Gap between filled and empty levels and maximum atomic spin moment of point defects in crystals that contain oxygen

SIESTA 5.4.2 was used with PBEsol for all entries. The table holds gap between filled and empty levels and maximum atomic spin moment. It covers 16 point defects in crystals that contain oxygen. Before these calculations, the structures were relaxed. The method for that step was PBE.

```
crystal    crystal structure                                              defect  gap between filled and empty levels (eV)  max. spin moment of an atom (μB)
BeSO4                    I-4                        Be vacancy, cell of 29 atoms                                       0.2                             0.327
MgCdSn2O6                 R3                          Ag-doped, cell of 40 atoms                                       0.0                             0.402
InGaZnO4                 R3m                           P-doped, cell of 28 atoms                                       0.0                             0.438
Li2PdO2                 Immm                                             6.25% N                                       0.4                             0.466
AlIn3O6                   R3          In vacancy (site 1 of 3), cell of 39 atoms                                       0.1                             0.519
GaInCdO4                Imma                        Cd vacancy, cell of 27 atoms                                       0.0                             0.527
MgZn2CdO4                 Cm                          Cu-doped, cell of 32 atoms                                       0.0                             0.543
Zn5CdO6                 P3m1                          Cu-doped, cell of 36 atoms                                       0.0                             0.546
La2HfWO8                  Pc          La vacancy (site 2 of 2), cell of 23 atoms                                       0.0                             0.598
BaZrO3                  Cmmm    16.7% N, +0.8% biaxial strain in the (110) plane                                       0.0                             0.658
HfO2                P4_2/nmc                          Ta-doped, cell of 24 atoms                                       0.0                             0.678
HfGeO4                  Cmmm                                               25% N                                       0.0                             0.777
MgV2O6                  C2/m                         V vacancy, cell of 26 atoms                                       0.1                             0.976
WO3                   P4/nmm                         W vacancy, cell of 31 atoms                                       0.0                             2.105
CoSO4                   Cmcm                          Cl-doped, cell of 36 atoms                                       0.1                             2.580
Li2V3MnO8                R3m  O vacancy (next to 1 Mn and 3 V), cell of 27 atoms                                       0.1                             4.378
```

The gap between filled and empty levels and the maximum atomic spin moment show no clear relation in this table. Among these crystals, the O vacancy in Li2V3MnO8 has the largest maximum atomic spin moment. The Be vacancy in BeSO4 has the smallest one.